Reading a table of substitution energy and density of states near the Fermi level for point defects in crystals that contain aluminium

We calculated the substitution energy and density of states near the Fermi level of 15 point defects in crystals that contain aluminium with PBE, running the calculations in SIESTA. The table gathers the results.

```
crystal    crystal structure                                                             defect  substitution energy (eV)  DOS within 0.4 eV of the Fermi level (states/eV per atom)
Ti2AlN              P6_3/mmc                                         Pb-doped, cell of 32 atoms                     1.198                                                       0.46
Al2Co                   P2/m                                         Si-doped, cell of 24 atoms                    -0.012                                                       0.54
Al6Re                   Cmcm                                         Zn-doped, cell of 28 atoms                     0.009                                                       0.26
AlWMo2N4                  Cm                                          C-doped, cell of 24 atoms                     1.518                                                       0.42
NaAlSi                  Cmme  Sn-doped, −1% biaxial strain in the (110) plane, cell of 24 atoms                     0.166                                                       0.16
MgAlAu2             P6_3/mmc                                         Sn-doped, cell of 32 atoms                     1.060                                                       0.23
Al2NiAgRu               I4mm                                         Ir-doped, cell of 25 atoms                    -0.844                                                       0.45
Al2Cu              CdI2 type                                         Si-doped, cell of 27 atoms                     0.417                                                       0.27
Ca4AlBi                 P4mm                                         Na-doped, cell of 24 atoms                     0.567                                                       0.59
GaAl3As4                P2/m                                         Pb-doped, cell of 32 atoms                     1.355                                                       0.35
TiTaAl2                 P2/m                                         Sn-doped, cell of 36 atoms                     0.328                                                       0.86
Al3NiCu                 P3m1                                         Co-doped, cell of 30 atoms                     0.038                                                       0.21
Ta2AlMoN2               P4mm                                          S-doped, cell of 24 atoms                     2.424                                                       0.45
TaNb3Al12               Pmmm                                         Zr-doped, cell of 32 atoms                    -0.069                                                       0.20
TiTaAl4                 Imma                                         Ge-doped, cell of 24 atoms                     0.442                                                       0.48
```

The highest substitution energy belongs to S-doped Ta2AlMoN2 (2.424 eV), the lowest to Ir-doped Al2NiAgRu (-0.844 eV). The density of states near the Fermi level and the substitution energy do not follow each other in any clear way across these crystals. The 3 crystals that contain nitrogen have a mean substitution energy of 1.713 eV. For the others the mean is 0.288 eV.

Each defect is neutral, and its energy is for atoms exchanged with the pure elements.